The table below lists maximum shift of a host atom and outward shift of the neighbours for 11 arsenic vacancies, calculated with SevenNet-l3i5+D3(BJ) in SevenNet 0.13.0.

```
crystal    crystal structure                                                defect  max. shift of a host atom (Å)  mean outward shift of neighbours (Å)
Al2SbAs                  R3m                          As vacancy, cell of 27 atoms                           1.50                                 -0.49
BAs              zinc blende                          As vacancy, cell of 31 atoms                           0.03                                 -0.03
Al5SbAs3P                R3m            As vacancy (site 3 of 3), cell of 29 atoms                           0.77                                 -0.45
Al2AsP                 P-4m2                          As vacancy, cell of 31 atoms                           0.44                                 -0.41
AlGa7As8                  Pm            As vacancy (site 6 of 6), cell of 31 atoms                           0.81                                 -0.37
GaAlAs2                  R3m  As vacancy (next to 1 Al and 3 Ga), cell of 27 atoms                           0.36                                 -0.36
AlGa6As7                 R3m            As vacancy (site 6 of 7), cell of 41 atoms                           0.78                                 -0.43
Al3SbAs2                P3m1            As vacancy (site 4 of 4), cell of 35 atoms                           1.43                                 -0.49
In5Sb3As2                R3m            As vacancy (site 2 of 2), cell of 29 atoms                           0.88                                 -0.41
Ga6As5P                 P3m1            As vacancy (site 5 of 5), cell of 35 atoms                           0.96                                 -0.47
In3SbAs2                P3m1            As vacancy (site 1 of 4), cell of 35 atoms                           0.91                                 -0.52
```

There is an inverse tendency between outward shift of the neighbours and maximum shift of a host atom. Where the outward shift of the neighbours is larger, the maximum shift of a host atom is mostly smaller. The As vacancy in In5Sb3As2 goes against this: its outward shift of the neighbours is larger than that of the As vacancy in Al5SbAs3P (-0.41 Å against -0.45 Å), yet its maximum shift of a host atom is larger (0.88 Å against 0.77 Å).

The outward shift of the neighbours of the As vacancy in BAs is the largest in the set (-0.03 Å), and that of the As vacancy in In3SbAs2 is the smallest (-0.52 Å). Splitting the table, the 5 crystals that contain antimony average -0.47 Å in outward shift of the neighbours, against -0.34 Å for all others.